# Calculated values: electron affinity and surface energy of films with (11-20) faces

Listed here are 20 films with (11-20) faces together with their electron affinity and surface energy. All values were obtained from PBE calculations carried out in VASP.

<table>
<tr><th>crystal</th><th>crystal structure</th><th>film</th><th>electron affinity (eV)</th><th>surface energy (J/m²)</th></tr>
<tr><td>CsRbH2(11-20)</td><td>R-3m</td><td>6.6 Å</td><td>1.2</td><td>0.230</td></tr>
<tr><td>LuF3(11-20)</td><td>P-3m1</td><td>5.8 Å</td><td>1.7</td><td>0.454</td></tr>
<tr><td>CsMgCl3(11-20)</td><td>P6_3/mmc</td><td>7.5 Å</td><td>2.0</td><td>0.134</td></tr>
<tr><td>BaCuP(11-20)</td><td>P6_3/mmc</td><td>8.5 Å</td><td>2.4</td><td>0.616</td></tr>
<tr><td>YAlO3(11-20)</td><td>R-3c</td><td>8.0 Å</td><td>2.5</td><td>1.219</td></tr>
<tr><td>AlN(11-20)</td><td>wurtzite</td><td>9.4 Å</td><td>2.9</td><td>2.224</td></tr>
<tr><td>Li4CuAgSb2(11-20)</td><td>R3m</td><td>11.5 Å</td><td>3.4</td><td>0.473</td></tr>
<tr><td>Al2Ga3As3P2(11-20)</td><td>R3m</td><td>4.0 Å</td><td>3.7</td><td>0.525</td></tr>
<tr><td>Al3Ga2SbAs4(11-20)</td><td>R3m</td><td>4.1 Å</td><td>3.7</td><td>0.458</td></tr>
<tr><td>Ga4SbAsP2(11-20)</td><td>R3m</td><td>4.1 Å</td><td>3.7</td><td>0.399</td></tr>
<tr><td>AlSb(11-20)</td><td>wurtzite</td><td>4.4 Å</td><td>3.8</td><td>0.436</td></tr>
<tr><td>Ga4InAs5(11-20)</td><td>R3m</td><td>8.3 Å</td><td>3.9</td><td>0.489</td></tr>
<tr><td>GaInAsN(11-20)</td><td>R3m</td><td>3.7 Å</td><td>4.0</td><td>−0.047</td></tr>
<tr><td>SnGeSiC(11-20)</td><td>P3m1</td><td>3.7 Å</td><td>4.0</td><td>0.689</td></tr>
<tr><td>CeAg2As2(11-20)</td><td>P-3m1</td><td>4.4 Å</td><td>4.0</td><td>0.721</td></tr>
<tr><td>Si3Ge2Sn2C3(11-20)</td><td>R3m</td><td>3.6 Å</td><td>4.0</td><td>0.643</td></tr>
<tr><td>ScInCdO4(11-20)</td><td>R3m</td><td>5.2 Å</td><td>4.1</td><td>0.983</td></tr>
<tr><td>HfZnSb2(11-20)</td><td>R3m</td><td>4.5 Å</td><td>4.4</td><td>0.216</td></tr>
<tr><td>Ga3InSb4(11-20)</td><td>R3m</td><td>6.7 Å</td><td>4.5</td><td>0.413</td></tr>
<tr><td>Ga4CdAs4Se(11-20)</td><td>R3m</td><td>6.2 Å</td><td>4.5</td><td>0.508</td></tr>
</table>

Of the crystals listed, AlN(11-20) has the highest surface energy, at 2.224 J/m², and GaInAsN(11-20) has the lowest, at −0.047 J/m². Knowing the surface energy of a crystal in this table gives little indication of its electron affinity. Taken as a group, the 5 crystals that contain aluminium average 0.972 J/m² in surface energy. The others average 0.461 J/m².